The table below lists refractive index at 589 nm and band gap for 7 crystals that contain lanthanum, calculated with PBEsol in GPAW.

| crystal | structure | refractive index at 589 nm | band gap (eV) |
|---|---|---|---|
| LaTaSn2O6 | Fm-3m | 3.2 | 1.171 |
| LaInO3 | cubic perovskite | 2.5 | 1.912 |
| LaYO3 | cubic perovskite | 2.6 | 2.056 |
| LaYAl2O6 | P4/mmm | 2.2 | 3.088 |
| LaAlO3 | cubic perovskite | 2.3 | 3.420 |
| LaLuO3 | Pnma | 2.3 | 4.162 |
| LaLu2YO6 | Pmn2_1 | 2.2 | 4.412 |

Refractive index at 589 nm generally runs against band gap: crystals whose band gap is larger mostly have a lower refractive index at 589 nm. Compare LaLuO3 and LaYAl2O6: LaLuO3 has the larger band gap (4.162 eV, 3.088 eV), yet its refractive index at 589 nm of 2.3 is higher than that of LaYAl2O6, 2.2.

Measured band gaps are usually larger than those calculated with PBEsol.